Comparison of lattice parameter a, maximum atomic spin moment and band gap on the k-point mesh across crystals of space group P4_32_12

This page collects the lattice parameter a, maximum atomic spin moment and band gap on the k-point mesh of 8 crystals of space group P4_32_12, as calculated with PBE+U in VASP. A gap below 0.1 eV counts as zero. The mean atomic mass depends only on the formula, so it is not an outcome of the calculations.

\begin{tabular}{lrrrr}
\hline
crystal & a (Å) & mean atomic mass (u) & max. spin moment of an atom (μB) & gap on the k-point mesh (eV) \\
\hline
Ba2EuGe2 & 6.29 & 114 & 6.8 & 0.4 \\
Mn2Ag2O3 & 6.54 & 53 & 4.5 & 0.6 \\
Mn2Tl2O3 & 6.62 & 81 & 4.5 & 1.0 \\
Na2Mn2O3 & 6.49 & 29 & 4.5 & 1.0 \\
Li2Fe2O3 & 6.05 & 25 & 3.7 & 1.6 \\
Tl2Co2O3 & 6.42 & 82 & 2.6 & 0.8 \\
Li2Co2O3 & 5.92 & 26 & 2.6 & 1.6 \\
K2Ni2O3 & 6.23 & 35 & 1.7 & 2.1 \\
\hline
\end{tabular}

- Ba2EuGe2 has the largest maximum atomic spin moment in the table, at 6.8 μB, while K2Ni2O3 has the smallest maximum atomic spin moment, at 1.7 μB.
- A larger maximum atomic spin moment tends to go with a smaller band gap on the k-point mesh, although not in every case.
- Comparing Mn2Tl2O3 and Tl2Co2O3 shows an exception. The maximum atomic spin moment is larger for Mn2Tl2O3 (4.5 μB) than for Tl2Co2O3 (2.6 μB). The band gap on the k-point mesh, however, is larger for Mn2Tl2O3 (1.0 eV) than for Tl2Co2O3 (0.8 eV).